UPET was used with PET-OMat-S for all entries. The table holds bulk modulus, transverse speed of sound and Young's modulus. It covers 17 crystals that contain phosphorus.

| crystal | bulk modulus (GPa) | transverse speed of sound (km/s) | Young's modulus (GPa) |
|---|---|---|---|
| Ga2B2SbP3 (Fmm2) | 95.17 | 3.6 | 144 |
| Ga4SbAs2P (Amm2) | 56.81 | 2.7 | 89 |
| Co2SbP (P-6m2) | 152.42 | 2.5 | 134 |
| CuPSe (Pnma) | 69.99 | 2.4 | 73 |
| Mg2AsP7 (P1) | 53.22 | 3.3 | 78 |
| Co5NiP3 (Amm2) | 208.28 | 3.1 | 198 |
| CdP2O6 (P-31m) | 157.47 | 4.0 | 201 |
| B3P2N (P3m1) | 186.57 | 6.9 | 346 |
| In4As3P (P3m1) | 49.60 | 2.3 | 67 |
| KPbP (Imma) | 30.15 | 1.6 | 36 |
| GaIn4P5 (Imm2) | 61.07 | 2.7 | 85 |
| B4PN3 (Cm) | 273.77 | 8.4 | 549 |
| PtP2 (Pa-3) | 164.64 | 3.7 | 290 |
| Al2Ga2PN3 (Cm) | 130.86 | 4.3 | 190 |
| Cd2Sn2As3P (C2) | 47.74 | 2.1 | 60 |
| Al2B2P3N (Fmm2) | 133.59 | 5.5 | 205 |
| B3P2N (Imm2) | 191.20 | 7.7 | 415 |

The transverse speed of sound tends to follow the Young's modulus. Crystals whose Young's modulus is higher mostly have a transverse speed of sound that is higher. Co2SbP and Mg2AsP7 break this trend. Co2SbP has the higher Young's modulus of the two, 134 GPa against 78 GPa. Yet its transverse speed of sound is lower: 2.5 km/s against 3.3 km/s. B4PN3 has the highest Young's modulus in the table, at 549 GPa. KPbP has the lowest, at 36 GPa. Averages help here. The 5 crystals that contain nitrogen reach a mean Young's modulus of 341 GPa. The rest give a mean of 121 GPa.